This table lists outward shift of the neighbours, maximum atomic spin moment and maximum shift of a host atom for 6 point defects in crystals that contain barium. All values were calculated with PBE in VASP.

```
crystal     crystal structure                                                                                     defect  mean outward shift of neighbours (Å)  max. spin moment of an atom (μB)  max. shift of a host atom (Å)
BaCd2SeC                 P3m1  Se-on-Cd antisite (7-fold site), −1% biaxial strain in the (0001) plane, cell of 30 atoms                                   0.9                               0.5                            0.9
BaSrMgWO6               F-43m                                                         Sr-on-W antisite, cell of 40 atoms                                   0.3                               0.4                            0.7
Ba2As2Se5                P2_1                                                 As vacancy (site 4 of 4), cell of 35 atoms                                   0.2                               0.2                            0.8
BaSrSb4O12               P2/m                                                 Sb vacancy (site 2 of 2), cell of 35 atoms                                   0.1                               0.7                            0.6
Ba2SrSn3O9              P-3m1                                                 Sn vacancy (site 1 of 2), cell of 29 atoms                                   0.1                               0.5                            0.2
BaHfFe2Si2               P4mm                                                               Hf vacancy, cell of 23 atoms                                   0.0                               0.0                            0.1
```

The maximum shifts of a host atom mostly follow the outward shifts of the neighbours. A crystal with a larger outward shift of the neighbours usually has a larger maximum shift of a host atom. The Sr-on-W antisite in BaSrMgWO6 and the As vacancy in Ba2As2Se5 run against this tendency. The outward shift of the neighbours of the Sr-on-W antisite in BaSrMgWO6 is larger, at 0.3 Å against 0.2 Å. Yet its maximum shift of a host atom is smaller, at 0.7 Å against 0.8 Å. The maximum shift of a host atom ranges from 0.1 Å for the Hf vacancy in BaHfFe2Si2 to 0.9 Å for the Se-on-Cd antisite in BaCd2SeC.